Table of shear modulus, Debye temperature, longitudinal speed of sound and band gap for crystals of space group Fd-3m

The table below lists the shear modulus, Debye temperature, longitudinal speed of sound and band gap of 16 crystals of space group Fd-3m, calculated with r2SCAN in the unnamed plane-wave code.

| crystal | shear modulus (GPa) | elastic Debye temperature (K) | longitudinal speed of sound (km/s) | band gap (eV) |
|---|---|---|---|---|
| LiZn | 30.3 | 364.53 | 4.545 | 0.00 |
| AgSbO3 | 74.5 | 460.97 | 6.050 | 0.95 |
| Fe3O4 | 61.9 | 527.31 | 7.365 | 0.00 |
| Pd | 53.7 | 292.38 | 4.590 | 0.00 |
| SnSe2 | 23.7 | 225.12 | 3.497 | 0.66 |
| SnS2 | 29.8 | 302.99 | 4.451 | 1.54 |
| TiO2 | 18.4 | 370.60 | 8.224 | 3.79 |
| LiGa | 38.9 | 401.71 | 4.860 | 0.00 |
| AgPO3 | 103.5 | 627.40 | 7.608 | 1.30 |
| Co | 94.7 | 489.88 | 6.176 | 0.00 |
| AgNbO3 | 60.1 | 441.20 | 6.044 | 1.33 |
| TaAgO3 | 69.4 | 406.88 | 5.454 | 1.39 |
| LiAl | 40.7 | 625.88 | 7.699 | 0.00 |
| Nb | 47.8 | 304.67 | 5.400 | 0.00 |
| VAgO3 | 50.0 | 432.59 | 6.338 | 0.94 |
| LiReO4 | 11.9 | 211.81 | 3.301 | 4.58 |

A higher longitudinal speed of sound mostly goes together with a higher Debye temperature in this table. Exceptions exist, such as TiO2 compared with AgSbO3. The longitudinal speed of sound of TiO2 (8.224 km/s) is higher than that of AgSbO3 (6.050 km/s), but its Debye temperature (370.60 K) is lower than 460.97 K. Of all entries, TiO2 has the highest longitudinal speed of sound, at 8.224 km/s, while LiReO4 has the lowest longitudinal speed of sound, at 3.301 km/s.